# Crystals of the NiAs type: calculated lattice parameter c and Fermi velocity

The table lists the lattice parameter c and Fermi velocity of 9 crystals of the NiAs type, as calculated with rSCAN in GPAW 26.7.0.

| crystal | c (Å) | mean Fermi velocity (×10⁵ m/s) |
|---|---|---|
| SiGe | 5.7958 | 11.6 |
| PtBi | 5.5525 | 9.1 |
| PdBi | 5.7534 | 9.0 |
| PdSb | 5.6490 | 8.8 |
| GaP | 6.0350 | 7.0 |
| NbS | 6.6143 | 5.5 |
| HfS | 7.0342 | 5.2 |
| TiS | 6.4031 | 2.7 |
| TiSb | 6.1978 | 2.6 |

The smallest lattice parameter c was calculated for PtBi and the largest for HfS, with values of 5.5525 Å and 7.0342 Å respectively. Where the lattice parameter c is larger, the Fermi velocity is mostly lower. Against the trend, a larger lattice parameter c is found for SiGe than for PdSb (5.7958 Å and 5.6490 Å), whereas the Fermi velocity of SiGe is higher: 11.6 ×10⁵ m/s, compared with 8.8 ×10⁵ m/s.